The table lists the densities of states near the Fermi level of 12 crystals that contain germanium, as calculated with WC in GPAW. The calculations were performed on structures relaxed in advance with r2SCAN. Values of mean atomic mass are taken from the formula and were not calculated.

| crystal | DOS within 0.2 eV of the Fermi level (states/eV per atom) | mean atomic mass (u) |
|---|---|---|
| V3Ge (Pm-3n) | 1.577 | 56.4 |
| Ti3Co3Si2Ge (P-6) | 0.763 | 49.9 |
| IrGe (Pnma) | 0.551 | 132.4 |
| NiRuGe4 (R-3m) | 0.491 | 75.0 |
| NiMoGe4 (R-3m) | 0.459 | 74.2 |
| NiPdGe4 (R-3m) | 0.391 | 75.9 |
| PdRuSiGe (P2_1) | 0.158 | 77.1 |
| PtIrSiGe (Pm) | 0.155 | 122.0 |
| Cu2GeSe3 (Imm2) | 0.153 | 72.8 |
| Si2GeSnC2 (I-4m2) | 0.129 | 45.3 |
| GePbP2 (I-42d) | 0.040 | 85.4 |
| Si4GeSn3 (P-43m) | 0.022 | 67.6 |

V3Ge shows the highest density of states near the Fermi level of the table and Si4GeSn3 the lowest. The mean atomic mass and the density of states near the Fermi level do not appear to be related in any clear way here.